GPAW calculations at the PBE level gave the work function and mean nearest-neighbour distance of 14 sheets that contain niobium shown in the table.

```
crystal        work function (eV)  mean nearest-neighbour distance (Å)
TaNbW2S8                    5.928                                2.434
Nb2Mo2Se3S5                 5.754                                2.462
Ta2Nb2Te4SeS3               5.077                                2.580
TaNb2Te6                    4.654                                2.787
Hf3NbS8                     6.006                                2.524
NbSnSe4                     5.422                                2.637
Nb3Se4                      5.175                                2.629
NbWMoS6                     5.854                                2.425
Nb2ReMoS8                   5.840                                2.415
TaNbTe2SeS                  5.098                                2.589
Nb2MoSnS8                   5.917                                2.462
NbSbSe4                     5.309                                2.637
NbWTe4                      4.953                                2.752
HfNb3S8                     6.042                                2.493
```

There is a tendency for the mean nearest-neighbour distance to be smaller in crystals whose work function is larger. One exception is HfNb3S8. Its work function is larger than that of Nb2ReMoS8 (6.042 eV against 5.840 eV), but its mean nearest-neighbour distance, 2.493 Å, is larger than that of Nb2ReMoS8, 2.415 Å. The work function ranges from 4.654 eV for TaNb2Te6 to 6.042 eV for HfNb3S8.